**A table of formation energy, mean nearest-neighbour distance and density for crystals of two elements**

Here we have calculated the formation energy, mean nearest-neighbour distance and density for 9 crystals of two elements, using PBE as the method and the unnamed code as the program, and collected the results in a table. We should keep in mind that the mean atomic mass is fixed by the formula and is therefore not a calculated result.

```
crystal,structure,formation energy (eV/atom),mean atomic mass (u),mean nearest-neighbour distance (Å),density (g/cm³)
Al4O5,Cmcm,-2.4230,21,1.8784,3.50
Al3Ni2,P-3m1,-0.6177,40,2.4457,4.74
SiGe,P6_3mc,0.0299,50,2.4202,3.81
NbN,P-62m,-1.1479,53,2.0906,7.68
In2S3,R-3c,-0.5342,65,2.5935,4.72
SiGe6,C2/m,0.0106,66,2.4537,4.73
SiGe7,R3,0.1517,67,2.4577,5.19
Gd2O3,Ia-3,-3.4619,72,2.3052,7.53
Ta3S2,Aem2,-0.7720,121,2.4888,10.91
```

Reading down the column, we find that the density is highest for Ta3S2, at 10.91 g/cm³, and lowest for Al4O5, at 3.50 g/cm³. There is a clear trend between the mean atomic mass and the density. On the whole, the crystals with a higher mean atomic mass also show a higher density. We should not expect the rule to hold for every pair. For In2S3 and Al3Ni2, the mean atomic mass values are 65 u and 40 u, so In2S3 has the higher one, but the density values are 4.72 g/cm³ and 4.74 g/cm³, and the density of In2S3 is lower. Throughout this example we use the fact that density is the mean atomic mass divided by the volume per atom. When the mass is in u and the volume in Å³, a factor of 1.6605 converts the result to g/cm³.